Listed below are 10 crystals of space group C2/m. Their net spin moment per atom, density and mean nearest-neighbour distance were calculated in the unnamed code with HSE06. Mean atomic mass follows from the formula, not from the calculations.

```
crystal	net moment per atom (μB)	density (g/cm³)	mean atomic mass (u)	mean nearest-neighbour distance (Å)
Fe2Ni4Pt3	1.288	13.0	103.52	2.564
CoRu5Sn6	0.437	9.2	106.38	2.661
MnRu5Sn6	0.589	9.0	106.05	2.678
AlNi2Cu3O6	0.167	5.8	35.92	1.850
BaSrCo4O6	0.333	5.5	46.39	1.992
Al2NiCu3O6	0.083	5.4	33.27	1.844
Sr4MnCuO6	0.333	5.2	47.08	2.075
Co2As2O7	0.545	4.8	34.52	1.754
Mn2As2O7	0.909	4.4	33.79	1.759
Mg2VO3	0.000	4.3	24.59	2.090
```

Density and mean atomic mass tend to rise together in this table. For AlNi2Cu3O6 the density is higher than for Sr4MnCuO6 (5.8 g/cm³, 5.2 g/cm³), but the mean atomic mass is lower (35.92 u, 47.08 u).

Sr4MnCuO6 has heavier atoms than AlNi2Cu3O6 yet is less dense. The reason is the volume per atom, 15.0 Å³ against 10.2 Å³. Fe2Ni4Pt3 tops the table in density with 13.0 g/cm³, and Mg2VO3 comes last with 4.3 g/cm³. 7 crystals contain oxygen. Their mean density is 5.1 g/cm³, that of the others 10.4 g/cm³. These calculations do not show whether all of these crystals can be made. Some exist only on paper.